### Volume per atom and density computed for crystals of space group P-3m1

This file covers 9 crystals of space group P-3m1. Their volume per atom and density are results of calculations with SCAN in GPAW, not measured values. The mean atomic mass is determined by the formula and is therefore independent of the method used.

| crystal | volume per atom (Å³) | mean atomic mass (u) | density (g/cm³) |
|---|---|---|---|
| BaMg2As2 | 27.1 | 67.16 | 4.1 |
| SrMg2As2 | 25.0 | 57.21 | 3.8 |
| CaMg2As2 | 23.3 | 47.71 | 3.4 |
| SiGe5 | 22.3 | 65.21 | 4.9 |
| CaAl2Si2 | 21.0 | 30.04 | 2.4 |
| In3Ni2 | 17.3 | 92.37 | 8.9 |
| RhRu | 13.6 | 101.99 | 12.5 |
| Al3Ni2 | 13.4 | 39.67 | 4.9 |
| Lu2O3 | 12.6 | 79.59 | 10.5 |

Within the table, the volume per atom is largest for BaMg2As2, at 27.1 Å³, and smallest for Lu2O3, at 12.6 Å³. Across the table, the density mostly falls as the volume per atom rises, though not in every case.

The tendency does not hold for BaMg2As2 and CaAl2Si2. Although the volume per atom of BaMg2As2 is larger (27.1 Å³ compared with 21.0 Å³), its density, 4.1 g/cm³, is higher than that of CaAl2Si2, 2.4 g/cm³. That BaMg2As2 is denser than CaAl2Si2 while having more volume per atom is explained by the mass of its atoms. On average they weigh 67.16 u, against 30.04 u in CaAl2Si2. Averaged over the 3 crystals that contain magnesium, the volume per atom is 25.1 Å³, while the remaining crystals average 16.7 Å³. Moving down the group gives a volume per atom that increases without exception: CaMg2As2 23.3 Å³, SrMg2As2 25.0 Å³, BaMg2As2 27.1 Å³.